# Calculated density of states near the Fermi level, outward shift of the neighbours and maximum shift of a host atom of point defects in crystals that contain silicon

For 12 point defects in crystals that contain silicon, density of states near the Fermi level, outward shift of the neighbours and maximum shift of a host atom were computed. The method was PBEsol, and the program was the unnamed code. The table shows the results.

| crystal | crystal structure | defect | DOS within 0.4 eV of the Fermi level (states/eV per atom) | mean outward shift of neighbours (Å) | max. shift of a host atom (Å) |
|---|---|---|---|---|---|
| WSiGe | C2/m | Si-on-Ge antisite, cell of 36 atoms | 0.195 | -0.02 | 0.03 |
| MnSi | P2_13 | Si vacancy, cell of 31 atoms | 0.804 | -0.03 | 0.06 |
| Ti3MoSi4 | Pmmm | Mo-on-Ti antisite (site 3 of 3), −1.5% biaxial strain in the (010) plane, cell of 32 atoms | 0.631 | -0.01 | 0.06 |
| Rh3Si2 | P-3m1 | Si vacancy, −1% biaxial strain in the (0001) plane, cell of 29 atoms | 0.417 | -0.03 | 0.07 |
| CoIrSiGe | P2_1 | Ge-on-Si antisite, cell of 32 atoms | 0.444 | 0.03 | 0.08 |
| TaWSi4 | C2/m | W vacancy, cell of 35 atoms | 0.299 | -0.05 | 0.10 |
| ZrTi3Si4 | Pm | Ti vacancy (site 3 of 3), cell of 31 atoms | 0.468 | -0.05 | 0.10 |
| Co3Ni2Si10 | R-3m | Si vacancy (site 1 of 5), cell of 44 atoms | 0.262 | -0.12 | 0.13 |
| La2CuIr4Si3 | P-4m2 | Ir vacancy (site 2 of 3), cell of 29 atoms | 0.526 | -0.09 | 0.13 |
| Ni4SiGe3 | Pm | Ni vacancy (site 4 of 4), cell of 31 atoms | 0.315 | -0.04 | 0.18 |
| PdSi | Pnma | Pd vacancy, cell of 31 atoms | 0.267 | -0.09 | 0.19 |
| TiTaSi2 | P-6m2 | Si vacancy, cell of 35 atoms | 0.582 | -0.12 | 1.43 |

The maximum shift of a host atom is largest for the Si vacancy in TiTaSi2 (1.43 Å) and smallest for the Si-on-Ge antisite in WSiGe (0.03 Å). A larger outward shift of the neighbours mostly goes with a smaller maximum shift of a host atom. The Ge-on-Si antisite in CoIrSiGe and the Si vacancy in MnSi break the trend. The outward shift of the neighbours is larger for the Ge-on-Si antisite in CoIrSiGe (0.03 Å) than for the Si vacancy in MnSi (-0.03 Å). The maximum shift of a host atom is larger for the Ge-on-Si antisite in CoIrSiGe (0.08 Å) than for the Si vacancy in MnSi (0.06 Å).